### Crystals that contain zirconium, with calculated mean nearest-neighbour distance and density

This table gives the mean nearest-neighbour distance and density of 16 crystals that contain zirconium. The values come from PET-OMAD-S calculations run in UPET 0.3.1. The mean atomic mass was taken from the formula, not from the calculations.

```
crystal	structure	mean nearest-neighbour distance (Å)	density (g/cm³)	mean atomic mass (u)
Zr2HfTaSi4	Pmmm	2.6623	8.05	81.78
Zr3HfSe8	P1	2.6362	6.71	90.33
ZrTi2VSi2Ge2	Pmmm	2.5785	5.98	54.92
ZrHfSi2	Pmc2_1	2.5782	7.96	81.47
ZrNiSi2	Pmn2_1	2.4496	6.10	51.52
Zr2NbC3	Immm	2.2742	7.14	51.90
Zr4Hf2C3N3	C2/m	2.2698	9.14	66.66
ZrHf3N4	P-6m2	2.2460	12.39	85.34
Zr3TiN4	Pm-3m	2.2409	6.96	47.20
BaCaZr2O6	Cmmm	2.1923	5.44	45.59
SrZrO3	R3m	2.1538	5.33	45.37
ZrO2	rutile	2.0965	5.37	41.07
ZrAlMoN3	I4mm	2.0593	7.04	42.70
ZrHfO4	Pban	2.0507	8.41	55.62
ZrHf2NbO8	Pmm2	2.0480	8.59	55.76
ZrSi3GeSnN8	R3m	1.9140	5.54	34.21
```

The mean atomic mass mostly rises with the density. Crystals with a higher density usually show a higher mean atomic mass. ZrHfO4 and Zr3HfSe8 go against this tendency. ZrHfO4 has the higher density of the two (8.41 g/cm³ against 6.71 g/cm³). Yet its mean atomic mass is lower (55.62 u against 90.33 u). Heavier atoms would raise the density of Zr3HfSe8. A larger volume per atom lowers it again. The volume per atom is 22.365 Å³ for Zr3HfSe8 and 10.976 Å³ for ZrHfO4. The volume wins, and Zr3HfSe8 is the less dense of the two. The comparison of ZrAlMoN3 with ZrTi2VSi2Ge2 gives another counterexample. For density, the values are 7.04 g/cm³ for ZrAlMoN3 and 5.98 g/cm³ for ZrTi2VSi2Ge2, so the density of ZrAlMoN3 is higher. For mean atomic mass, the values are 42.70 u for ZrAlMoN3 and 54.92 u for ZrTi2VSi2Ge2, so the mean atomic mass of ZrAlMoN3 is lower. Density is mean atomic mass over volume per atom. ZrTi2VSi2Ge2 has heavier atoms than ZrAlMoN3. Its volume per atom is larger, at 15.249 Å³ against 10.077 Å³. This outweighs the mass, so ZrTi2VSi2Ge2 is less dense. The highest density in the table belongs to ZrHf3N4, at 12.39 g/cm³. The lowest belongs to SrZrO3, at 5.33 g/cm³.